The following table gives calculated estimated Vickers hardness and Poisson's ratio for 8 crystals of space group Cm. The calculations used PET-MAD-S 1.6 and were carried out with UPET.

```
crystal,estimated Vickers hardness (GPa),Poisson's ratio
Al2Ga3InN6,15.60,0.267
AlIn3Sb2P2,4.03,0.289
AlIn2AsP2,5.13,0.280
AlGa3P2N2,9.25,0.269
Ga3In3Sb2As4,4.29,0.272
SiGe3Sn2,4.62,0.269
Si9Ge,8.21,0.238
Al4InSb2P3,5.19,0.269
```

Crystals with a higher Poisson's ratio tend to have a lower estimated Vickers hardness, although the relation is not strict. The tendency does not hold for Al2Ga3InN6 and Si9Ge. Although the Poisson's ratio of Al2Ga3InN6 is higher (0.267 compared with 0.238), its estimated Vickers hardness, 15.60 GPa, is higher than that of Si9Ge, 8.21 GPa. Although their Poisson's ratio is almost equal, 0.267 for Al2Ga3InN6 and 0.269 for AlGa3P2N2, the estimated Vickers hardness differs markedly: 15.60 GPa against 9.25 GPa. Of the crystals listed, 5 contain indium. Their mean Poisson's ratio is 0.275, against 0.259 for the remainder. Values of the Poisson's ratio lie between 0.238, for Si9Ge, and 0.289, for AlIn3Sb2P2.